All 12 crystals that contain bromine in the table were calculated in VASP 6.6.1 with PBE, and the band gap and electronic permittivity given are the resulting values.

```
crystal      structure  band gap (eV)  electronic relative permittivity
ScAgPBr            R3m          1.474                              8.70
PbIBr           P4/nmm          1.522                              6.45
Ag2BrCl         P4/mmm          0.622                              5.40
Cs2PtBr6         Fm-3m          1.420                              3.50
Li2BrCl         P4/mmm          5.487                              3.18
Rb2SnBr3Cl3       Fmm2          1.682                              2.98
CsKBr2          P4/mmm          3.823                              2.87
NaBr         rock salt          4.065                              2.83
CsCaBrCl2       P4/mmm          4.925                              2.79
Na2BrCl           R-3m          4.175                              2.67
CsRbK2I2Br2      I-4m2          3.819                              2.60
K3BrCl2          P-6m2          4.307                              2.36
```

Crystals with a higher electronic permittivity mostly show a smaller band gap, with some exceptions. One exception is Li2BrCl against CsRbK2I2Br2: Li2BrCl has the higher electronic permittivity (3.18 against 2.60), yet its band gap is larger, at 5.487 eV compared with 3.819 eV. ScAgPBr has the highest electronic permittivity in the table, at 8.70, while K3BrCl2 has the lowest electronic permittivity, at 2.36.